Below are the formation energy and mean nearest-neighbour distance of 11 crystals of three elements. They were calculated with VASP, using PBEsol. The mean atomic mass followed from the formula and was not part of the calculated results.

```
crystal   structure  formation energy (eV/atom)  mean nearest-neighbour distance (Å)  mean atomic mass (u)
HfNb3Se8       Cmmm                     -0.7701                               2.5323                 90.75
Mg4MoN4       P-43m                     -0.2644                               2.0789                 27.69
TaSnC2        P-4m2                      0.5609                               2.1110                 80.92
HfSi2C3        P3m1                     -0.0770                               1.9300                 45.12
NaAlTe2        P3m1                     -0.4298                               2.6509                 76.29
Fe2PdPt        Pmm2                     -0.1090                               2.6252                103.30
Ba3Mn2S8       R-3m                     -1.2094                               2.3158                 59.87
MgZn3F8        Immm                     -2.6161                               2.0070                 31.04
MnNiO3           R3                     -1.3939                               1.8891                 32.33
NbAlRu2      P4/mmm                     -0.5722                               2.6503                 80.51
TaNb3P4        Pmmm                     -0.6418                               2.4930                 72.95
```

A higher mean atomic mass generally went together with a larger mean nearest-neighbour distance. One exception was HfNb3Se8: its mean atomic mass was higher than that of NaAlTe2 (90.75 u against 76.29 u), yet its mean nearest-neighbour distance was smaller (2.5323 Å against 2.6509 Å). Another exception was found for TaSnC2 and TaNb3P4. The mean atomic mass of TaSnC2, 80.92 u, was higher than that of TaNb3P4, 72.95 u, but the mean nearest-neighbour distance of TaSnC2, 2.1110 Å, was smaller than that of TaNb3P4, 2.4930 Å. Although TaSnC2 and NbAlRu2 were nearly matched in mean atomic mass (80.92 u against 80.51 u), the mean nearest-neighbour distance came out at 2.1110 Å for TaSnC2 and 2.6503 Å for NbAlRu2. The largest mean nearest-neighbour distance was found for NaAlTe2, at 2.6509 Å. The smallest mean nearest-neighbour distance belonged to MnNiO3, at 1.8891 Å.